Table contents: minimum direct gaps of 8 crystals of four elements, from HSE06 calculations performed with VASP. Geometries were taken from a preceding r2SCAN relaxation. The mean atomic mass column is obtained from composition alone, not from the calculations.

| crystal | structure | mean atomic mass (u) | minimum direct gap (eV) |
|---|---|---|---|
| ScInCu2O4 | C2/m | 43.9 | 2.7 |
| LaScSi2O7 | C2 | 32.0 | 6.7 |
| Ti2SiGeO8 | I-4 | 27.0 | 4.2 |
| ZrHfTi2O8 | P422 | 41.1 | 4.7 |
| MgZn3SeS3 | R3m | 49.4 | 3.2 |
| AlIn2As2P | I-4m2 | 72.9 | 1.5 |
| MgCu2GeSe4 | I-42m | 67.5 | 1.2 |
| TaAlSn2O6 | Fm-3m | 54.1 | 2.8 |

The minimum direct gap of LaScSi2O7, 6.7 eV, is the maximum of the set. The minimum, 1.2 eV, belongs to MgCu2GeSe4. In most cases the minimum direct gap is smaller where the mean atomic mass is higher.

For LaScSi2O7 and Ti2SiGeO8 the trend does not hold: LaScSi2O7 has the higher mean atomic mass (32.0 u, 27.0 u for Ti2SiGeO8), and its minimum direct gap of 6.7 eV is larger than the 4.2 eV of Ti2SiGeO8. The minimum direct gap averages 4.2 eV over the 5 entries that contain oxygen and 2.0 eV over all other entries.

The synthesisability of these crystals is outside the scope of such calculations. Some have not been prepared and are known only theoretically.